**Mean nearest-neighbour distance and minimum direct gap of crystals of space group C2 that contain oxygen from calculation**

The table lists the mean nearest-neighbour distance and minimum direct gap of 10 crystals of space group C2 that contain oxygen, calculated with PBEsol in VASP. No calculation enters the mean atomic mass, which is fixed by the chemical formula.

```
crystal,mean nearest-neighbour distance (Å),minimum direct gap (eV),mean atomic mass (u)
LaScSi2O7,1.74,4.92,32.0
Hf2SiGeO8,1.72,4.68,48.8
Lu2TaNbO8,1.95,3.76,62.6
Li4YNbO6,2.04,3.48,25.5
Nb2ZnCdO7,1.90,3.19,43.2
Lu2NbVO8,1.88,2.61,51.8
GeSnO4,1.82,2.49,42.6
ZrWBi2O8,2.00,2.12,68.4
Tl3Cu5O4,2.00,0.88,82.9
Ag2BiSbO4,2.05,0.77,76.3
```

A higher mean atomic mass is, in most cases, accompanied by a smaller minimum direct gap. Compared with GeSnO4, Lu2TaNbO8 has a higher mean atomic mass (62.6 u against 42.6 u) but a larger minimum direct gap (3.76 eV against 2.49 eV), contrary to the trend. A further exception involves Hf2SiGeO8 and Li4YNbO6: Hf2SiGeO8 has the higher mean atomic mass (48.8 u against 25.5 u for Li4YNbO6), while its minimum direct gap (4.68 eV) is larger than that of Li4YNbO6 (3.48 eV). Of the crystals in the table, LaScSi2O7 has the largest minimum direct gap (4.92 eV) and Ag2BiSbO4 the smallest minimum direct gap (0.77 eV).